# Calculated change in volume per atom and distance to the site's neighbours for point defects in crystals that contain aluminium

Listed below are the change in volume per atom and distance to the site's neighbours of 13 point defects in crystals that contain aluminium. All values were calculated with PBEsol using VASP.

```
crystal      crystal structure                                                                defect  change in volume (%)  mean distance to neighbours (Å)
AlN                        R3m  Si-doped, +2.25% biaxial strain in the (111) plane, cell of 32 atoms                  -0.6                             1.80
AlGa2N3                 Cmc2_1                                                               16.7% O                   2.8                             2.01
VAlC2                     P3m1    Ti-doped, +2% biaxial strain in the (0001) plane, cell of 32 atoms                   0.6                             2.08
Sc6AlInC2               P4/mmm                                            Ti-doped, cell of 30 atoms                  -1.3                             2.12
YAl4N5                    R-3m                                                                  5% C                   0.6                             2.20
Hf3AlN                    Cmcm                                             C-doped, cell of 30 atoms                   0.7                             2.24
Al2PN                      R3m                                            Se-doped, cell of 28 atoms                   0.6                             2.39
Al2GaInAs3P               Amm2                                            Zn-doped, cell of 32 atoms                  -0.4                             2.42
AlIn2SbP2                 Imm2                                            Si-doped, cell of 30 atoms                  -1.8                             2.50
Al3Co               Cu3Au type                                                                25% Ni                   0.7                             2.68
AlIn2Sb3                    Cm                                                                25% Ti                  -2.1                             2.71
Al3NiPtRh                 P4mm                                            Ge-doped, cell of 24 atoms                   0.5                             2.79
TaAl3                   I4/mmm                                                                20% Zr                   1.9                             2.85
```

A distance to the site's neighbours of 2.85 Å is calculated for TaAl3 with 20% Zr, the largest value in the table. The smallest, 1.80 Å, belongs to Si-doped AlN. No systematic connection between the distance to the site's neighbours and the change in volume per atom can be made out from the values listed.

For Al3Co with 25% Ni and AlIn2Sb3 with 25% Ti, the distance to the site's neighbours is almost the same (2.68 Å, 2.71 Å), whereas the change in volume per atom is clearly different (0.7 %, -2.1 %). Averaged over the 5 crystals that contain nitrogen, the distance to the site's neighbours is 2.13 Å. Over the other crystals it is 2.52 Å.